Below you find the volume per atom, effective hole mass and effective electron mass for 13 crystals of four elements. The numbers are calculated values. We used r2SCAN in the unnamed code.

| crystal | structure | volume per atom (Å³) | hole mass (mₑ) | electron mass (mₑ) |
|---|---|---|---|---|
| ZnBe3SeS3 | R3m | 16.4 | 0.5 | 0.39 |
| BaZrGa2O6 | P4/mmm | 11.3 | 1.2 | 0.68 |
| CaHfAl2O6 | R32 | 9.8 | 1.0 | 0.82 |
| Zn2Cd3Te3S2 | R3m | 28.5 | 0.3 | 0.12 |
| Zn3Cd2Te3Se2 | Cm | 28.6 | 0.2 | 0.10 |
| Zn3Hg2SeS4 | I-4m2 | 22.5 | 0.3 | 0.11 |
| Zr2NiPtGe2 | P-4m2 | 18.2 | 0.5 | 0.67 |
| SrZrAl2O6 | I-42m | 10.1 | 1.0 | 1.24 |
| NaLiCu2Se2 | Immm | 25.7 | 1.0 | 0.39 |
| YSc4InN6 | C2 | 12.1 | 0.5 | 0.36 |
| Zn3Be2SeS4 | I-4m2 | 18.0 | 0.4 | 0.47 |
| Sc4PdPt3Sb4 | P-43m | 21.3 | 0.2 | 0.95 |
| ZrHfSn2O6 | R3m | 14.5 | 1.0 | 0.43 |

Crystals with a larger effective electron mass tend to have a smaller volume per atom. The tendency does not always hold. For Sc4PdPt3Sb4 the effective electron mass is 0.95 mₑ, for YSc4InN6 it is 0.36 mₑ. The volume per atom of Sc4PdPt3Sb4 is 21.3 Å³, which is larger than the 12.1 Å³ of YSc4InN6.

Some of these crystals exist only on paper. Calculations of this kind cannot show which of them can be made.